# Computed band gap and elastic constant C11 for crystals of space group R-3m

Calculations with PBE+D3(BJ), carried out in VASP, provide the band gap and elastic constant C11 of the 7 crystals of space group R-3m listed below.

```
crystal  band gap (eV)  C11 (GPa)
BP                0.78     414.73
MgF2              6.70     169.17
As3P              0.00     150.41
AlP               0.68     143.85
MgCl2             5.59      72.82
MgBr2             4.40      60.72
MgI2              3.24      49.25
```

The highest elastic constant C11 in the table belongs to BP (414.73 GPa). The lowest belongs to MgI2 (49.25 GPa). From these data, no systematic connection between elastic constant C11 and band gap can be identified. Averaged over the 3 crystals that contain phosphorus, the elastic constant C11 is 236.33 GPa. For the others, the average is 87.99 GPa.